### Volume per atom and density of crystals that contain gallium

The table lists the volume per atom and density of 14 crystals that contain gallium, calculated with PBEsol in Quantum ESPRESSO 7.5. The mean atomic mass required no calculation. It was determined from the formula of each crystal.

| crystal | structure | mean atomic mass (u) | volume per atom (Å³) | density (g/cm³) |
|---|---|---|---|---|
| Cr3GaN | Pm-3m | 47.9 | 10.77 | 7.4 |
| GaInO2 | R-3m | 54.1 | 12.66 | 7.1 |
| LaGaIn | P-6m2 | 107.8 | 25.71 | 7.0 |
| AlGaBiAs | P3m1 | 95.2 | 27.09 | 5.8 |
| SrCaGa8 | Cmmm | 68.5 | 20.04 | 5.7 |
| Ga3In2Sb5 | I-4m2 | 104.8 | 30.80 | 5.6 |
| Al4Ga3InO12 | R3 | 31.2 | 9.38 | 5.5 |
| AlGaSbN | Pmm2 | 58.1 | 18.17 | 5.3 |
| Sc2GaN3 | Immm | 33.6 | 10.63 | 5.2 |
| Sc3GaN4 | R-3m | 32.6 | 10.70 | 5.1 |
| Al2GaBSb4 | Pmm2 | 77.7 | 25.88 | 5.0 |
| AlGaSbAs | P3m1 | 73.3 | 25.84 | 4.7 |
| GaIn2P3 | I-4m2 | 65.4 | 23.48 | 4.6 |
| Al2GaInAs3P | Pm | 61.8 | 23.34 | 4.4 |

The calculated volume per atom was largest for Ga3In2Sb5 (30.80 Å³) and smallest for Al4Ga3InO12 (9.38 Å³). As a tendency, the volume per atom was larger for crystals with a higher mean atomic mass. LaGaIn was an exception when compared with AlGaBiAs. Its mean atomic mass was higher, 107.8 u against 95.2 u, and yet its volume per atom was smaller, 25.71 Å³ against 27.09 Å³.

Calculations of this kind did not show whether all of these crystals can be made, and some exist only on paper.